Mean nearest-neighbour distance, formation energy and band gap of crystals that contain scandium

This brief covers 19 crystals that contain scandium. Their mean nearest-neighbour distance, formation energy and band gap were calculated with r2SCAN+D3(BJ)-ATM, run in the unnamed plane-wave code.

```
crystal     structure  mean nearest-neighbour distance (Å)  formation energy (eV/atom)  band gap (eV)
Sc3B5N8          P3m1                                 1.76                       -0.51           0.00
YScV2O8           I-4                                 1.81                       -3.21           2.86
YScNb2O8           P2                                 1.95                       -3.41           4.01
Sc6TeO12          R-3                                 1.99                       -3.38           4.35
ScHfTaO6       P4_2nm                                 2.01                       -3.59           4.00
YScGa6N8         C2/m                                 2.05                       -0.61           0.27
ScInO3            R3c                                 2.07                       -2.85           3.54
ScInN2           P3m1                                 2.11                       -1.03           1.82
ScAlN2         P4/mmm                                 2.15                       -1.68           1.12
Sc2AlInN4          Cm                                 2.15                       -1.38           1.71
Sr2ScNbO6       Fm-3m                                 2.16                       -3.45           3.29
Sc3AlN4          R-3m                                 2.18                       -2.01           0.61
Ba2ScTaO6       Fm-3m                                 2.19                       -3.55           3.64
Sc2AlIn2N5        R3m                                 2.21                       -1.10           2.19
YSc4N5           I4/m                                 2.22                       -2.17           0.41
Sc4InN5        I4/mmm                                 2.23                       -1.78           0.60
YSc2N3           Cmcm                                 2.24                       -2.11           0.39
RbScO2       P6_3/mmc                                 2.24                       -2.70           1.57
Y2ScInN4         C2/m                                 2.33                       -1.54           1.33
```

As a tendency, a higher formation energy goes with a smaller band gap. Compare ScInN2 with YSc4N5: the formation energy is -1.03 eV/atom against -2.17 eV/atom, so higher for ScInN2, while the band gap of ScInN2 is larger, 1.82 eV against 0.41 eV. A further exception is Sc2AlIn2N5 against YSc2N3. Sc2AlIn2N5 has the higher formation energy (-1.10 eV/atom against -2.11 eV/atom), yet its band gap, at 2.19 eV, is larger than the 0.39 eV of YSc2N3. Values of formation energy range from -3.59 eV/atom for ScHfTaO6 to -0.51 eV/atom for Sc3B5N8. Splitting the table, the 8 crystals that contain oxygen give a mean formation energy of -3.27 eV/atom, and the rest give -1.45 eV/atom.